# Calculated ionisation energy, minimum direct gap and electron affinity for films that contain tellurium

In this example, Quantum ESPRESSO and PBE+D3(BJ) were used to calculate the ionisation energy, minimum direct gap and electron affinity for 8 films that contain tellurium, and the results are collected in the table below. These calculations start from structures that had already been relaxed with PBEsol.

| crystal | crystal structure | film | ionisation energy (eV) | minimum direct gap (eV) | electron affinity (eV) |
|---|---|---|---|---|---|
| CdHg4Te4Se(11-20) | R3m | 9.1 Å | 5.0 | 0.7 | 4.2 |
| CdTe(110) | zinc blende | 11.4 Å | 5.2 | 1.4 | 3.8 |
| AlCuTe2(110) | I-42d | 4.2 Å | 5.4 | 1.8 | 3.7 |
| HgTe(10-10) | wurtzite | 16.0 Å | 4.8 | 0.2 | 4.6 |
| InAgTeS(11-20) | R3m | 4.0 Å | 5.8 | 2.6 | 3.3 |
| MgTe(11-20) | wurtzite | 20.5 Å | 5.8 | 2.6 | 3.2 |
| Li2Ga2TeS3(11-20) | – | 8 Å, Te at the surface | 5.8 | 1.7 | 4.0 |
| ZnCdHgTe3(11-20) | P3m1 | 9.0 Å | 5.1 | 1.2 | 3.9 |

On average, the minimum direct gap is 0.7 eV for the 3 crystals that contain mercury and 2.0 eV for the remaining ones. One trend stands out: when the minimum direct gap is larger, the ionisation energy is in most cases higher too. Exceptions do occur, such as AlCuTe2(110) compared with Li2Ga2TeS3(11-20). With 1.8 eV against 1.7 eV, AlCuTe2(110) has the larger minimum direct gap, but its ionisation energy (5.4 eV) is lower than that of Li2Ga2TeS3(11-20) (5.8 eV).